**Niobium-doped crystals: change in volume per atom, maximum atomic spin moment and density of states near the Fermi level**

Here, 6 niobium-doped crystals are listed with their change in volume per atom, maximum atomic spin moment and density of states near the Fermi level. Each value was computed with PBE in the unnamed code.

```
crystal     crystal structure                      defect  change in volume (%)  max. spin moment of an atom (μB)  DOS within 0.4 eV of the Fermi level (states/eV per atom)
Ba2TiRuO6              P4/mmm  Nb-doped, cell of 40 atoms                 1.284                             0.589                                                      0.323
V2AlO4               I4_1/amd  Nb-doped, cell of 28 atoms                 1.421                             1.740                                                      0.362
FeCu2GeS4               I-42m  Nb-doped, cell of 32 atoms                 0.465                             2.967                                                      0.370
Fe2TeO6              P4_2/mnm  Nb-doped, cell of 36 atoms                -1.155                             3.531                                                      0.487
TiAl2CoPt2               Amm2  Nb-doped, cell of 36 atoms                 0.537                             0.526                                                      0.685
TaFe2                P6_3/mmc  Nb-doped, cell of 36 atoms                 0.070                             1.368                                                      1.296
```

The highest density of states near the Fermi level in the table belongs to Nb-doped TaFe2 (1.296 states/eV per atom). The lowest density of states near the Fermi level belongs to Nb-doped Ba2TiRuO6 (0.323 states/eV per atom). Most crystals with a larger change in volume per atom show a lower density of states near the Fermi level. This does not have to hold for every pair. The trend does not hold for Nb-doped V2AlO4 and Nb-doped Ba2TiRuO6. Nb-doped V2AlO4 has a change in volume per atom of 1.421 %, while Nb-doped Ba2TiRuO6 has 1.284 %. However, Nb-doped V2AlO4 has a density of states near the Fermi level of 0.362 states/eV per atom, which is higher than the 0.323 states/eV per atom of Nb-doped Ba2TiRuO6. I split the table into two groups. The 3 crystals that contain oxygen have a mean density of states near the Fermi level of 0.391 states/eV per atom. For the rest, the mean is 0.784 states/eV per atom.